Below, 17 point defects in crystals that contain copper are compared by their density of states near the Fermi level and change in volume per atom, each calculated with r2SCAN as implemented in the unnamed code.

| crystal | crystal structure | defect | DOS within 0.4 eV of the Fermi level (states/eV per atom) | change in volume (%) |
|---|---|---|---|---|
| NiCu2SnSe4 | I-4 | Bi-doped, cell of 32 atoms | 0.64 | 1.05 |
| NbCuPd6 | P4/mmm | Fe-doped, cell of 32 atoms | 0.64 | 0.21 |
| ScInCu | P6_3/mmc | Hf-doped, cell of 36 atoms | 0.63 | −0.35 |
| ZnCuO2 | P3m1 | Cl-doped, cell of 36 atoms | 0.60 | 3.57 |
| MgCu3Se2S2 | P3m1 | Bi-doped, cell of 32 atoms | 0.58 | 2.17 |
| BaCu2As2 | I4/mmm | Pd-doped, cell of 25 atoms | 0.45 | 0.75 |
| Ti2Al9Ni2Cu2 | P3m1 | 25% Co | 0.43 | −0.13 |
| LaCu7O12 | Im-3 | Zn-doped, cell of 40 atoms | 0.35 | 0.64 |
| Al2Cu | I4/mcm | 12.5% Ir | 0.33 | 1.17 |
| Cu3Pd | Cu3Au type | Au-doped, cell of 32 atoms | 0.31 | 0.59 |
| SrCu2O3 | Cmmm | Ag-doped, cell of 36 atoms | 0.30 | 1.34 |
| SrCa2Cu3O6 | Cmmm | N-doped, cell of 24 atoms | 0.28 | 0.56 |
| CuAu | P4/mmm | Ag-doped, cell of 32 atoms | 0.26 | −0.06 |
| Al3Cu2 | P-3m1 | Zn-doped, +1.6% biaxial strain in the (0001) plane, cell of 45 atoms | 0.25 | −0.22 |
| Ba2YCu3O7 | Pmmm | 16.7% In | 0.18 | 3.91 |
| SrCuO2 | P4/mmm | 12.5% Al | 0.16 | 0.24 |
| Cu2Se | Cmcm | 12.5% As | 0.12 | −0.29 |

The largest change in volume per atom in the table belongs to Ba2YCu3O7 with 16.7% In (3.91 %), and the smallest to Hf-doped ScInCu (−0.35 %). The density of states near the Fermi level does not follow the change in volume per atom in any clear way across this set. Splitting the table helps here: the 6 crystals that contain oxygen average 1.71 % in change in volume per atom, the remaining ones 0.44 %.